**Computed lattice parameter b, minimum direct gap and lattice parameter a of crystals of space group Pc that contain oxygen**

The following lattice parameter b, minimum direct gap and lattice parameter a values were obtained from GPAW 26.7.0 calculations with PBEsol. The set comprised 6 crystals of space group Pc that contain oxygen.

```json
[
  {"crystal": "ZrTiO4", "b (Å)": 4.947, "minimum direct gap (eV)": 2.96, "a (Å)": 4.95},
  {"crystal": "ZrSnO4", "b (Å)": 5.027, "minimum direct gap (eV)": 3.16, "a (Å)": 5.14},
  {"crystal": "ScTaO4", "b (Å)": 5.072, "minimum direct gap (eV)": 3.05, "a (Å)": 5.01},
  {"crystal": "LuTaO4", "b (Å)": 5.080, "minimum direct gap (eV)": 3.53, "a (Å)": 5.16},
  {"crystal": "Pt2GeCO2", "b (Å)": 5.410, "minimum direct gap (eV)": 0.65, "a (Å)": 5.27},
  {"crystal": "MgZnO2", "b (Å)": 5.654, "minimum direct gap (eV)": 1.88, "a (Å)": 6.08}
]
```

A larger lattice parameter a mostly went together with a larger lattice parameter b. Against the tendency, ZrSnO4 shows a larger lattice parameter a than ScTaO4 (5.14 Å vs. 5.01 Å), while its lattice parameter b is smaller (5.027 Å vs. 5.072 Å). MgZnO2 came out with the largest lattice parameter a, 6.08 Å. At the other end, ZrTiO4 gave 4.95 Å.